None of the values in this table are measured. The shear modulus, Poisson's ratio, longitudinal speed of sound and mean nearest-neighbour distance of these 16 crystals of space group F-43m come from PET-MAD-S 1.6 calculations carried out in UPET.

| crystal | shear modulus (GPa) | Poisson's ratio | longitudinal speed of sound (km/s) | mean nearest-neighbour distance (Å) |
|---|---|---|---|---|
| CaLiIn2 | 4.66 | 0.4402 | 3.0 | 3.139 |
| LiInPtSn | 16.92 | 0.4117 | 3.4 | 2.860 |
| CsNaGeH6 | 4.11 | 0.4047 | 3.1 | 1.927 |
| KAgSnF6 | 9.40 | 0.3997 | 3.9 | 2.146 |
| CaHfZnIr | 26.15 | 0.3853 | 3.7 | 2.901 |
| CsKPdF6 | 5.79 | 0.3675 | 2.6 | 2.177 |
| In5AuS8 | 21.70 | 0.3648 | 4.4 | 2.516 |
| MgIn4CuS8 | 24.11 | 0.3502 | 4.9 | 2.458 |
| Al5AgTe8 | 19.55 | 0.3415 | 3.9 | 2.714 |
| Li2AlPd | 28.61 | 0.3125 | 4.9 | 2.634 |
| KNaNiF6 | 12.32 | 0.3112 | 3.7 | 1.999 |
| Li2AlRu | 38.42 | 0.3084 | 5.6 | 2.586 |
| TiCu4Pt | 72.83 | 0.3015 | 4.9 | 2.513 |
| RbKTiCl6 | 7.71 | 0.2800 | 3.1 | 2.606 |
| Li2AlAg | 27.21 | 0.2592 | 4.6 | 2.718 |
| Ge5SnN8 | 141.15 | 0.2378 | 7.8 | 1.959 |

As a rule, the crystals with a higher Poisson's ratio have a lower shear modulus, though the rule is not strict. CaHfZnIr and RbKTiCl6 run against this: CaHfZnIr has the higher Poisson's ratio (0.3853 against 0.2800), yet its shear modulus is higher (26.15 GPa against 7.71 GPa). The 4 crystals that contain indium have a mean Poisson's ratio of 0.3917. For the others the mean is 0.3258.